In this example we look at 19 point defects in crystals that contain indium. For each of them the table gives the change in volume per atom and distance to the site's neighbours, all calculated with PBE using VASP.

```
crystal,crystal structure,defect,change in volume (%),mean distance to neighbours (Å)
AlInSbP,P3m1,"Si-doped, cell of 36 atoms",-0.3,2.5315
TaInO4,Cmmm,"Ge-doped, +2% biaxial strain in the (100) plane, cell of 24 atoms",-0.8,2.1269
InN,wurtzite,5.56% O,0.6,2.2622
BaIn4Si3,P4/mmm,8.33% Ge,0.5,2.9809
In4As3P,Pmm2,"16.7% S, +3.6% biaxial strain in the (001) plane",0.3,2.7331
LuInAu2,Heusler,12.5% Sc,-0.8,2.9206
GaIn2N3,P3m1,8.33% Pb,1.2,2.2364
AlInCdO4,Imma,"N-doped, cell of 28 atoms",0.3,2.1183
GaIn2Te3,P-3m1,25% Sn,1.4,3.1698
AlGaInN3,Cm,"16.7% S, +1.5% biaxial strain in the (11-20) plane",5.6,2.5204
MgIn3Pt2,R3m,"Cu-doped, cell of 24 atoms",-0.4,2.7598
GaIn4Sb3As2,R3m,"Mg-doped, cell of 30 atoms",-1.0,2.7146
In5Sb2As3,Cm,20% Hg,-0.4,2.7034
GaInSbAs,R3m,"Cd-doped, cell of 28 atoms",-0.9,2.7062
Al4InSb5,Imm2,12.5% Ge,1.1,2.7654
InTe,I4/mcm,6.25% Br,0.5,2.8292
GaIn3O6,R3,"W-doped, cell of 40 atoms",1.6,2.0264
In3SbP2,C222,12.5% Si,0.4,2.5986
InTl,R-3m,25% Cd,-3.1,3.4251
```

Reading down the column, we find that the distance to the site's neighbours is largest for InTl with 25% Cd, at 3.4251 Å, and smallest for W-doped GaIn3O6, at 2.0264 Å. Knowing the distance to the site's neighbours of a crystal in this table does not tell us much about its change in volume per atom, since the two show no clear relation here.

The distance to the site's neighbours of Si-doped AlInSbP (2.5315 Å) is almost equal to that of AlGaInN3 with 16.7% S (2.5204 Å), and yet their values of change in volume per atom are clearly apart: -0.3 % for Si-doped AlInSbP and 5.6 % for AlGaInN3 with 16.7% S. It can also help to split the table into groups. The 3 crystals that contain oxygen have a mean distance to the site's neighbours of 2.0905 Å, while the rest have a mean of 2.7411 Å.